We run PBE calculations in Quantum ESPRESSO on 12 films with (010) faces that contain oxygen and collect their electron affinity, ionisation energy, surface energy and mean nearest-neighbour distance in the table below.

```
crystal         crystal structure    film  electron affinity (eV)  ionisation energy (eV)  surface energy (J/m²)  mean nearest-neighbour distance (Å)
PbSO3(010)                 P2_1/m   5.4 Å                     2.9                    6.27                   0.22                                1.721
NbVO5(010)                     Cm   5.6 Å                     5.0                    7.17                   0.36                                1.733
MgV2O6(010)                  C2/m   5.2 Å                     5.1                    7.62                   0.30                                1.735
TiSiO4(010)                  Cmmm   6.4 Å                     6.2                    7.73                   0.67                                1.794
YNbO4(010)                   Imm2  13.2 Å                     2.8                    6.61                   0.70                                1.944
TiSnO4(010)                  Cmmm  13.4 Å                     5.5                    7.27                   0.63                                1.979
GePbO4(010)                  Cmmm  10.3 Å                     7.0                    7.13                   0.67                                1.982
ZrHfO4(010)                  Pmmn   5.4 Å                     2.3                    4.85                   1.65                                2.067
In2O3(010)                   Pbcn   5.6 Å                     5.7                    6.27                   1.17                                2.095
La2ScInO6(010)             P2_1/c   5.7 Å                     2.3                    4.92                   1.02                                2.119
Y2O3(010)                    Pbcn  11.6 Å                     2.5                    5.35                   1.38                                2.211
LaYO3(010)                 P2_1/m   7.6 Å                     1.4                    4.28                   1.00                                2.224
```

If we scan the ionisation energy column, TiSiO4(010) comes out on top and LaYO3(010) ends up at the bottom. If we compare any two crystals, the one with the larger electron affinity most often has the higher ionisation energy as well. Not every pair follows it. GePbO4(010) has an electron affinity of 7.0 eV and MgV2O6(010) one of 5.1 eV, but the ionisation energy of GePbO4(010) is 7.13 eV, which is lower than the 7.62 eV of MgV2O6(010). Among these crystals, 3 contain yttrium. Their ionisation energy averages 5.41 eV, compared with 6.58 eV for the others.